Maximum atomic spin moments of crystals that contain lithium

Calculated values of the maximum atomic spin moments for 7 crystals that contain lithium are collected in the table. The calculations used r2SCAN+rVV10 in VASP. Structures were not relaxed with the method used here but earlier, with PBE. Unlike the other columns, the mean atomic mass is not calculated but taken from the formula.

```
crystal    structure  max. spin moment of an atom (μB)  mean atomic mass (u)
Li4MnCuO4       P2/m                             3.132                  21.0
Li4FeCuO4       P2/m                             2.541                  21.1
Li4CoCuO4       P2/m                             2.152                  21.4
LiFeO2           R3m                             4.092                  23.7
Li2FeOsN6        R-3                             0.000                  34.4
LiNi3C         Pm-3m                             0.281                  39.0
Li2DyIn      Heusler                             4.512                  72.8
```

Looking at the maximum atomic spin moment column, the largest value belongs to Li2DyIn (4.512 μB) and the smallest to Li2FeOsN6 (0.000 μB). No clear connection between mean atomic mass and maximum atomic spin moment appears among the crystals listed.